Computed effective hole mass, density and effective electron mass in crystals that contain sulfur

For 19 crystals that contain sulfur, the effective hole mass, density and effective electron mass were calculated with r2SCAN, using the unnamed plane-wave code. The values are collected below.

| crystal | structure | hole mass (mₑ) | density (g/cm³) | electron mass (mₑ) |
|---|---|---|---|---|
| Zn2Cd3Te3S2 | R3m | 0.262 | 5.32 | 0.12 |
| GaCuTeS | Cc | 0.288 | 5.38 | 0.12 |
| Cu2HgSiSe2S2 | Fmm2 | 0.390 | 5.76 | 0.14 |
| Cd6SeS5 | P3m1 | 0.450 | 4.87 | 0.15 |
| Pb8Te4SeS3 | I4/mmm | 0.104 | 7.74 | 0.18 |
| MgHgS2 | Cm | 0.482 | 4.95 | 0.20 |
| CdAg2SiS4 | I-42m | 0.973 | 4.51 | 0.21 |
| Mg3Cd3SeS5 | P3m1 | 0.508 | 3.65 | 0.22 |
| Mg2ZnHgS4 | I-42m | 0.502 | 4.07 | 0.22 |
| Be3HgTe2S2 | R3m | 0.345 | 5.33 | 0.24 |
| Mg2SeS | R3m | 0.713 | 2.71 | 0.25 |
| Sc2HgS4 | P-42m | 1.528 | 3.76 | 0.29 |
| Na2AlGaS4 | I-4 | 0.755 | 2.49 | 0.32 |
| SrCu2S2 | I4/mmm | 1.520 | 5.20 | 0.34 |
| YS2 | C2/m | 0.945 | 3.69 | 0.44 |
| Th4SeS3O4 | I4mm | 0.427 | 8.87 | 0.50 |
| ZnPb2Se2S | I-4m2 | 0.577 | 5.84 | 0.53 |
| TiSnS4 | I-4 | 0.954 | 3.02 | 0.68 |
| LaLuNb2S8 | I-4 | 0.961 | 4.44 | 1.35 |

As a tendency, the crystals with the larger effective electron masses are also those with the larger effective hole masses, with some exceptions. This does not hold for Th4SeS3O4 against CdAg2SiS4. With 0.50 mₑ its effective electron mass is larger than the 0.21 mₑ of CdAg2SiS4, but its effective hole mass is smaller: 0.427 mₑ compared with 0.973 mₑ. The same holds for ZnPb2Se2S against Sc2HgS4. With 0.53 mₑ, the effective electron mass of ZnPb2Se2S is larger than that of Sc2HgS4 (0.29 mₑ), and still the effective hole mass of ZnPb2Se2S, 0.577 mₑ, is smaller than that of Sc2HgS4, 1.528 mₑ.